# Films with (100) faces, calculated density of states near the Fermi level, mean nearest-neighbour distance and work function

The table lists the density of states near the Fermi level, mean nearest-neighbour distance and work function of 12 films with (100) faces, calculated with PBE in Quantum ESPRESSO 7.5.

```
crystal,crystal structure,film,DOS within 0.2 eV of the Fermi level (states/eV per atom),mean nearest-neighbour distance (Å),work function (eV)
Y3Ag2(100),–,"8 Å, Ag at the surface",1.3,2.983,3.39
TiCu(100),Pnma,7.8 Å,1.5,2.571,3.57
TiMo(100),Cmmm,14.3 Å,1.3,2.637,3.65
ZrBrCl(100),P4/nmm,9.3 Å,0.9,2.596,3.73
TiSi(100),Cmmm,5.5 Å,0.9,2.647,3.92
TiSi2(100),Fddd,6.0 Å,0.7,2.492,3.99
Ta4NiRu(100),I422,9.4 Å,1.2,2.580,4.01
VWN2(100),Imm2,4.2 Å,0.9,2.022,4.11
WSiGe(100),Cmcm,9.3 Å,0.5,2.550,4.40
BaNiCuAs2(100),I-4m2,4.2 Å,0.6,2.493,4.41
NiPdSi2(100),Pmn2_1,6.8 Å,0.4,2.303,4.61
MnCoB2(100),Pmn2_1,4.5 Å,0.5,1.946,4.98
```

Range of the work function: from 3.39 eV for Y3Ag2(100) to 4.98 eV for MnCoB2(100). Work function and density of states near the Fermi level mostly run opposite: a larger work function usually means a lower density of states near the Fermi level. Counterexample: Ta4NiRu(100) and ZrBrCl(100). Work function: 4.01 eV and 3.73 eV. Density of states near the Fermi level: 1.2 states/eV per atom and 0.9 states/eV per atom. So Ta4NiRu(100) has the larger work function and yet the higher density of states near the Fermi level. TiSi2(100) and Ta4NiRu(100): work function 3.99 eV and 4.01 eV, density of states near the Fermi level 0.7 states/eV per atom and 1.2 states/eV per atom. Almost equal in the one, clearly apart in the other.